The table holds the formation energy, density and minimum direct gap of 8 crystals that contain hafnium. All values are my own calculations with LDA, run in VASP.

```
crystal                formation energy (eV/atom)  density (g/cm³)  minimum direct gap (eV)
HfO2 (I4_1/amd)                             −3.95              8.6                      4.6
HfNF (half-Heusler)                         −2.75             10.8                      4.2
Sr2ZrHfO6 (I4/m)                            −3.76              6.8                      3.9
ZrHfO4 (R-3m)                               −3.91              8.8                      3.6
Ba2ZrHfO6 (Fm-3m)                           −3.75              7.5                      3.3
HfPtGe (half-Heusler)                       −1.01             13.3                      1.4
HfCdN2 (P3m1)                               −1.09             10.1                      1.3
HfTiC2 (P6_3mc)                             −0.34              7.8                      0.5
```

Crystals with a larger minimum direct gap mostly have a lower formation energy, though not without exceptions. An exception I find is HfNF, whose minimum direct gap (4.2 eV) is larger than that of ZrHfO4 (3.6 eV) while its formation energy (−2.75 eV/atom) is higher than that of ZrHfO4 (−3.91 eV/atom). The 4 crystals that contain oxygen have a mean formation energy of −3.84 eV/atom, the others one of −1.30 eV/atom. In this set the formation energy is lowest for HfO2 (−3.95 eV/atom) and highest for HfTiC2 (−0.34 eV/atom).